**Computed density, formation energy, net spin moment per atom and mean nearest-neighbour distance for crystals that contain iron**

The 9 crystals that contain iron in the table below were treated with PBE in VASP 6.6.1, and their calculated density, formation energy, net spin moment per atom and mean nearest-neighbour distance are listed.

| crystal | density (g/cm³) | formation energy (eV/atom) | net moment per atom (μB) | mean nearest-neighbour distance (Å) |
|---|---|---|---|---|
| FePd3 (C2/m) | 10.594 | −0.0635 | 1.0 | 2.69 |
| Fe2Ni (I4/mmm) | 8.247 | −0.0137 | 1.9 | 2.49 |
| Zr2GaFe3 (P6_3/mmc) | 7.810 | −0.3948 | 0.6 | 2.60 |
| CrGaFeCu (P4mm) | 7.624 | 0.1522 | 0.0 | 2.53 |
| MnAlFe2 (Heusler) | 7.059 | −0.2024 | 0.5 | 2.45 |
| MnFe2CoB4 (Pm) | 6.963 | −0.3936 | 0.5 | 1.97 |
| LaAl2FeO6 (P4/mmm) | 5.497 | −2.3815 | 0.5 | 2.00 |
| Zr2FeSe2S2 (Cm) | 5.092 | −1.2086 | 0.3 | 2.41 |
| LiFePO4 (Fdd2) | 3.521 | −1.9068 | 0.6 | 1.70 |

In general, the density tends to be higher where the mean nearest-neighbour distance is larger. This tendency is not without exceptions. Zr2FeSe2S2 has a larger mean nearest-neighbour distance than MnFe2CoB4 (2.41 Å against 1.97 Å), yet its density is lower (5.092 g/cm³ against 6.963 g/cm³). The largest mean nearest-neighbour distance in the table is that of FePd3 (2.69 Å), and the smallest is that of LiFePO4 (1.70 Å). It should be borne in mind that some of these crystals are purely hypothetical, and calculations of this type do not reveal which of them can be made.